Results for crystals of three elements: Young's modulus, elastic constant C12, density and Debye temperature

The table below lists the Young's modulus, elastic constant C12, density and Debye temperature of 10 crystals of three elements, calculated with PBE in CP2K.

| crystal | structure | Young's modulus (GPa) | C12 (GPa) | density (g/cm³) | elastic Debye temperature (K) |
|---|---|---|---|---|---|
| ZrGeO4 | I-4m2 | 137 | 87.59 | 4.841 | 460 |
| LuNiBi | half-Heusler | 121 | 43.26 | 11.013 | 246 |
| In2CdO4 | spinel | 116 | 104.90 | 6.553 | 351 |
| YInCu2 | Heusler | 96 | 65.62 | 7.401 | 280 |
| CdSiAs2 | I-42d | 79 | 42.66 | 4.825 | 287 |
| CaCd2As2 | P-3m1 | 72 | 34.49 | 5.501 | 258 |
| CdGeAs2 | I-42d | 69 | 40.35 | 5.240 | 252 |
| TiGeO4 | F-43m | 59 | 84.58 | 2.198 | 365 |
| ZnCd2Te3 | P3m1 | 40 | 26.20 | 5.408 | 171 |
| Rb2SeBr6 | Fm-3m | 14 | 7.27 | 3.763 | 121 |

There is a general tendency for the Debye temperature to rise with the elastic constant C12: a higher elastic constant C12 mostly goes with a higher Debye temperature. LuNiBi and CaCd2As2 go against this tendency. The elastic constant C12 is higher for LuNiBi (43.26 GPa) than for CaCd2As2 (34.49 GPa), whereas the Debye temperature of LuNiBi, 246 K, is lower than that of CaCd2As2, 258 K. ZrGeO4 has the highest Debye temperature in the table, at 460 K, whereas the lowest Debye temperature belongs to Rb2SeBr6, at 121 K.